Elastic constant C44 and longitudinal speed of sound of crystals of the Cu3Au type

We report the elastic constant C44 and longitudinal speed of sound of 11 crystals of the Cu3Au type. The values were obtained from PBEsol calculations in SIESTA 5.4.2. Unlike the other columns, the mean atomic mass was not calculated but taken from the formula.

| crystal | C44 (GPa) | mean atomic mass (u) | longitudinal speed of sound (km/s) |
|---|---|---|---|
| NaIn3 | 15.49 | 92 | 2.9 |
| NaSn3 | 14.32 | 95 | 3.1 |
| La3Pb | 33.49 | 156 | 3.1 |
| La3Sn | 37.12 | 134 | 3.5 |
| ScIn3 | 28.15 | 97 | 3.8 |
| InPt3 | 100.58 | 175 | 4.3 |
| ScGa3 | 44.51 | 64 | 4.8 |
| MnZn3 | 114.67 | 63 | 5.4 |
| TiNi3 | 138.45 | 56 | 6.7 |
| YAl3 | 68.58 | 42 | 6.8 |
| ScAl3 | 76.01 | 31 | 7.8 |

Of all crystals listed, ScAl3 has the highest longitudinal speed of sound (7.8 km/s), while NaIn3 has the lowest longitudinal speed of sound (2.9 km/s). A higher elastic constant C44 generally goes with a higher longitudinal speed of sound, although not in every case. The tendency does not hold for InPt3 and YAl3. Although InPt3 has a higher elastic constant C44, 100.58 GPa compared with 68.58 GPa, its longitudinal speed of sound of 4.3 km/s is lower than the 6.8 km/s of YAl3. A further exception is found for MnZn3 relative to ScAl3. Its elastic constant C44 of 114.67 GPa is higher than the value of 76.01 GPa for ScAl3. Its longitudinal speed of sound, however, is lower, at 5.4 km/s compared with 7.8 km/s. A mean longitudinal speed of sound of 3.7 km/s is found for the 3 crystals that contain indium, while the other crystals average 5.2 km/s. In the series ScAl3 7.8 km/s, ScGa3 4.8 km/s, ScIn3 3.8 km/s, one element moves down a group of the periodic table, and the longitudinal speed of sound falls at each step.